The table below lists the formation energy, density of states near the Fermi level and Fermi velocity of 8 crystals of space group R-3m, all calculated with LDA in SIESTA 5.4.2.

```
crystal  formation energy (eV/atom)  DOS within 0.2 eV of the Fermi level (states/eV per atom)  mean Fermi velocity (×10⁵ m/s)
PdTe                        -0.2400                                                        0.5                            7.71
InAuSe2                     -0.2118                                                        0.5                            6.18
MgAg                        -0.1421                                                        0.3                           12.02
AuPd                        -0.0350                                                        0.7                            5.11
GaAlSb2                      0.0150                                                        0.5                            8.98
GaSbN2                       0.0766                                                        0.2                            4.88
NiPd                         0.0896                                                        1.6                            2.93
NbW                          0.4471                                                        1.1                            5.06
```

The formation energy and the Fermi velocity tend to move in opposite directions: a higher formation energy mostly goes with a lower Fermi velocity. The trend does not hold for MgAg and PdTe. Although the formation energy of MgAg is higher (-0.1421 eV/atom against -0.2400 eV/atom), its Fermi velocity of 12.02 ×10⁵ m/s is higher than the 7.71 ×10⁵ m/s of PdTe. For the formation energy, the extremes are NbW (0.4471 eV/atom) and PdTe (-0.2400 eV/atom), the former being the highest and the latter the lowest.